I calculated the density and mean nearest-neighbour distance of 12 crystals that contain tungsten with EAM in LAMMPS and list the results in the table below. The mean atomic mass is taken from the formula of each crystal and does not come from the computations.

\begin{tabular}{lrrr}
\hline
crystal & density (g/cm³) & mean atomic mass (u) & mean nearest-neighbour distance (Å) \\
\hline
TiTa2W2 (Cm) & 15.159 & 155.5 & 2.751 \\
TiW7 (P-4m2) & 16.463 & 166.8 & 2.622 \\
WMo4 (I4/m) & 11.989 & 113.5 & 2.726 \\
TiW2 (Cmmm) & 13.996 & 138.5 & 2.752 \\
AlW3Mo4 (P2) & 12.464 & 120.3 & 2.718 \\
TaW (Amm2) & 18.037 & 182.4 & 2.767 \\
TaWMo (P3m1) & 15.513 & 153.6 & 2.760 \\
WMo (Imma) & 14.632 & 139.9 & 2.732 \\
TiW (CsCl type) & 11.611 & 115.9 & 2.782 \\
Ta5W (Cmmm) & 17.139 & 181.4 & 2.816 \\
AgW3 (P2/m) & 16.464 & 164.8 & 2.723 \\
Ti2W3 (Fmmm) & 12.970 & 129.5 & 2.745 \\
\hline
\end{tabular}

No consistent trend links the mean atomic mass to the mean nearest-neighbour distance among these crystals. I find the largest mean nearest-neighbour distance for Ta5W and the smallest for TiW7, at 2.816 Å and 2.622 Å respectively.